## Computed density of states near the Fermi level and volume per atom of crystals of three elements

Listed are 12 crystals of three elements with their density of states near the Fermi level and volume per atom, as calculated in Quantum ESPRESSO 7.5 with rVV10.

| crystal | structure | DOS within 0.2 eV of the Fermi level (states/eV per atom) | volume per atom (Å³) |
|---|---|---|---|
| MoBrN | P-6m2 | 0.9 | 15.58 |
| Sc2GeSe4 | R3m | 0.1 | 24.84 |
| CaPd2P2 | I4/mmm | 0.4 | 17.39 |
| IrOsSe4 | P2/m | 1.0 | 21.14 |
| Mo2SeS3 | P3m1 | 0.4 | 18.95 |
| AlAs2P | P-3m1 | 0.2 | 23.11 |
| SiPbAs2 | R3m | 0.2 | 29.79 |
| LaPd2P2 | I4/mmm | 0.3 | 18.34 |
| MoAsBr | P-6m2 | 1.0 | 20.96 |
| TaMo3C4 | Pm-3m | 0.6 | 10.84 |
| SiPbBi2 | R3m | 0.5 | 34.74 |
| Ti3TaC4 | Pm-3m | 0.2 | 10.63 |

TaMo3C4 and Ti3TaC4 had nearly the same volume per atom (10.84 Å³ and 10.63 Å³) but clearly different density of states near the Fermi level: 0.6 states/eV per atom against 0.2 states/eV per atom. Sorting by volume per atom gave no clear order in density of states near the Fermi level.